### Crystals of space group Cm that contain oxygen and their bulk modulus, volume per atom and shear modulus

This page gathers bulk modulus, volume per atom and shear modulus for 16 crystals of space group Cm that contain oxygen. None of these numbers are measured. They come from MACE-MPA-0+D3(BJ) calculations run in MACE. We list the mean atomic mass for reference. It is obtained from the formula alone.

| crystal | bulk modulus (GPa) | mean atomic mass (u) | volume per atom (Å³) | shear modulus (GPa) |
|---|---|---|---|---|
| LuAl3O6 | 166 | 35.2 | 10.79 | 75.69 |
| Zr5HfN6O3 | 204 | 51.1 | 12.15 | 74.72 |
| ZrTi5N4O6 | 163 | 30.2 | 12.00 | 71.82 |
| ScAl3O6 | 184 | 22.2 | 10.12 | 65.34 |
| ScTaNbAlO8 | 167 | 39.5 | 13.02 | 61.97 |
| Zn2AlGa2InO8 | 172 | 38.6 | 11.13 | 59.97 |
| Ba2ZrHf3Sn2O12 | 148 | 66.5 | 14.72 | 59.83 |
| Mg2ScGa3O8 | 162 | 30.8 | 11.07 | 59.21 |
| Sc2SiGeO7 | 148 | 27.5 | 12.13 | 58.99 |
| In2SiGeO7 | 127 | 40.2 | 12.71 | 51.48 |
| Sc2SiSnO7 | 118 | 31.7 | 13.00 | 46.86 |
| Lu4S5O | 82 | 87.6 | 20.01 | 28.80 |
| MgZn3Cd2O6 | 116 | 45.1 | 13.41 | 28.15 |
| Li4Sn2SO5 | 54 | 31.4 | 13.22 | 24.72 |
| Y4S5O | 75 | 53.2 | 21.53 | 24.50 |
| Li4Sn2S5O | 40 | 36.8 | 19.52 | 16.48 |

On the whole, a higher bulk modulus goes with a smaller volume per atom in this table. Expect some exceptions. Compare Zr5HfN6O3 with LuAl3O6: Zr5HfN6O3 has a higher bulk modulus (204 GPa versus 166 GPa), and still its volume per atom of 12.15 Å³ is larger than the 10.79 Å³ of LuAl3O6.

The 4 crystals that contain sulfur have a mean volume per atom of 18.57 Å³. For the others the mean is 12.19 Å³. The volume per atom ranges from 10.12 Å³ for ScAl3O6 up to 21.53 Å³ for Y4S5O.